Calculated formation energy and maximum atomic spin moment of crystals of three elements

The table below lists the formation energy and maximum atomic spin moment I have calculated so far for 8 crystals of three elements, using PBEsol in Quantum ESPRESSO. The mean atomic mass column is taken from the formulas and not from any of the runs.

| crystal | structure | formation energy (eV/atom) | mean atomic mass (u) | max. spin moment of an atom (μB) |
|---|---|---|---|---|
| Ti3VO8 | Cm | -2.96 | 26.9 | 0.614 |
| V3WO8 | P2/m | -2.37 | 38.7 | 1.026 |
| FeHO2 | Cmcm | -1.15 | 22.2 | 3.173 |
| TaCrN2 | R-3m | -0.83 | 65.2 | 1.668 |
| Cr4AlN3 | P6_3/mmc | -0.47 | 34.6 | 1.798 |
| MnNi2Si | P4_2/mmc | -0.29 | 50.1 | 3.106 |
| CoNi2Mo | Pmmm | 0.05 | 68.1 | 0.970 |
| FeNi4Pd | P-3m1 | 0.06 | 66.2 | 2.598 |

Of the crystals in the table, FeNi4Pd has the highest formation energy (0.06 eV/atom) and Ti3VO8 the lowest formation energy (-2.96 eV/atom). Broadly, a crystal with a higher formation energy also has a higher mean atomic mass in these results. The trend does not hold for FeHO2 and Ti3VO8. Although the formation energy of FeHO2 is higher (-1.15 eV/atom compared with -2.96 eV/atom), its mean atomic mass of 22.2 u is lower than the 26.9 u of Ti3VO8. The mean formation energy differs between the two groups, at -2.16 eV/atom for the 3 crystals that contain oxygen and -0.30 eV/atom for all others.